Worked example with silicon vacancies in crystals that contain germanium: maximum shift of a host atom and defect formation energy

Here we look at 16 silicon vacancies in crystals that contain germanium. For each one, the table gives the maximum shift of a host atom and defect formation energy as calculated with MACE-MPA-0 using MACE.

| crystal | crystal structure | defect | max. shift of a host atom (Å) | defect formation energy (eV) |
|---|---|---|---|---|
| Si2Ge | Cm | Si vacancy (site 2 of 8), cell of 23 atoms | 0.798 | 2.72 |
| Si5Ge2 | R3m | Si vacancy (site 6 of 10), cell of 41 atoms | 0.695 | 2.06 |
| Si7Ge | Cm | Si vacancy (site 5 of 7), cell of 31 atoms | 0.686 | 2.91 |
| Si13Ge | R3m | Si vacancy (site 3 of 13), cell of 41 atoms | 0.529 | 2.67 |
| Si15Ge | Cm | Si vacancy (site 14 of 15), cell of 47 atoms | 0.409 | 1.80 |
| SiGeSn | P3m1 | Si vacancy (next to 4 Sn), cell of 23 atoms | 0.343 | 0.89 |
| Si7Ge3 | C2 | Si vacancy (site 3 of 4), cell of 39 atoms | 0.334 | 2.36 |
| Si4GeC | P3m1 | Si vacancy (site 4 of 4), cell of 23 atoms | 0.319 | 0.80 |
| Si3Ge2 | Imm2 | Si vacancy (site 1 of 6), cell of 29 atoms | 0.274 | 2.81 |
| Si9Ge3N16 | P1 | Si vacancy (site 7 of 9), cell of 27 atoms | 0.269 | 11.56 |
| Si5GeN8 | R-3m | Si vacancy (4-fold site), cell of 27 atoms | 0.188 | 7.98 |
| W2MoSi5Ge | Cm | Si vacancy (next to 3 Ge, 1 Mo, 2 Si and 4 W), cell of 26 atoms | 0.181 | 1.68 |
| Be2SiGeAs4 | I-4 | Si vacancy, cell of 39 atoms | 0.167 | 2.70 |
| Ni2Pt2Si3Ge | Pm | Si vacancy (next to 4 Ni and 1 Pt), cell of 31 atoms | 0.160 | 1.36 |
| W3Si4Ge2 | Fmm2 | Si vacancy (next to 5 Si and 5 W), cell of 26 atoms | 0.101 | 1.97 |
| W3MoSi7Ge | Amm2 | Si vacancy (next to 1 Mo, 5 Si and 4 W), cell of 23 atoms | 0.080 | 2.27 |

Within this table, knowing the maximum shift of a host atom of a crystal does not help to predict its defect formation energy in any clear way. The largest maximum shift of a host atom belongs to the Si vacancy in Si2Ge, at 0.798 Å. At the other end sits the Si vacancy in W3MoSi7Ge, whose maximum shift of a host atom of 0.080 Å is the smallest in the table. The 3 crystals that contain tungsten have a mean maximum shift of a host atom of 0.121 Å. For the others, the mean is 0.398 Å. Even with almost the same maximum shift of a host atom, 0.274 Å for the Si vacancy in Si3Ge2 and 0.269 Å for the Si vacancy in Si9Ge3N16, these two crystals differ clearly in defect formation energy, at 2.81 eV and 11.56 eV. The defects are neutral, and their energies are for atoms exchanged with the pure elements.